# Calculated volume per atom and formation energy for crystals of space group P6_3/mmc

Using SIESTA 5.4.2 and the vdW-DF-C09 method, we computed the volume per atom and formation energy for 13 crystals of space group P6_3/mmc, and the table gathers them in one place.

| crystal | volume per atom (Å³) | formation energy (eV/atom) |
|---|---|---|
| MoTe2 | 25.34 | -0.198 |
| BaTl2 | 33.21 | -0.492 |
| SrGaSn | 27.82 | -0.673 |
| GaSe | 24.43 | -0.585 |
| SrGa2P2 | 22.31 | -0.722 |
| SrInSn | 30.62 | -0.623 |
| ZnAg3 | 15.86 | -0.055 |
| LiInO2 | 13.89 | -1.771 |
| LiAlO2 | 10.00 | -2.691 |
| LiGaO2 | 11.08 | -1.954 |
| BN | 8.57 | -1.550 |
| MoSe2 | 20.15 | -0.715 |
| CaGa2P2 | 20.91 | -0.722 |

There is a general tendency in the table for a higher formation energy to go along with a larger volume per atom. The tendency does not hold everywhere. Compared with SrGaSn, ZnAg3 has a higher formation energy (-0.055 eV/atom against -0.673 eV/atom) but a smaller volume per atom (15.86 Å³ against 27.82 Å³). No crystal here exceeds BaTl2 in volume per atom, which reaches 33.21 Å³, and none falls below BN, at 8.57 Å³.